Young's modulus, maximum zone-centre phonon frequency without LO shift and volume per atom of crystals that contain zirconium

For 9 crystals that contain zirconium we have calculated the Young's modulus, maximum zone-centre phonon frequency without LO shift and volume per atom with PET-OMat-S, and the runs were done in UPET. The results are tabulated below.

```
crystal                Young's modulus (GPa)  max. phonon at Γ, no LO shift (cm⁻¹)  volume per atom (Å³)
Zr3TaC4 (R-3m)                           418                                   673                  12.5
ZrTaNbN3 (Amm2)                          390                                   642                  11.2
Zr2Hf3N5 (I4/mmm)                        337                                   510                  11.8
ZrNiGe (half-Heusler)                    194                                   245                  16.9
ZrAlC2 (R-3m)                            177                                   583                  11.5
Zr2NbMo3N6 (P3m1)                        144                                   601                  11.0
ZrV2MoSi4 (Pmm2)                         137                                   419                  15.0
Zr10Pb7 (P-31m)                          128                                   213                  23.9
ZrCu2PbTe4 (Pm)                           53                                   183                  28.0
```

Maximum zone-centre phonon frequency without LO shift runs from 183 cm⁻¹ for ZrCu2PbTe4 up to 673 cm⁻¹ for Zr3TaC4. On the whole, crystals with a higher maximum zone-centre phonon frequency without LO shift have a smaller volume per atom. The tendency is not without exceptions. It does not hold for Zr3TaC4 against ZrAlC2: maximum zone-centre phonon frequency without LO shift 673 cm⁻¹ against 583 cm⁻¹, but volume per atom 12.5 Å³ against 11.5 Å³, so the volume per atom of Zr3TaC4 is larger. Taking only the 3 crystals that contain nitrogen gives a mean maximum zone-centre phonon frequency without LO shift of 584 cm⁻¹. The rest of the table gives 386 cm⁻¹.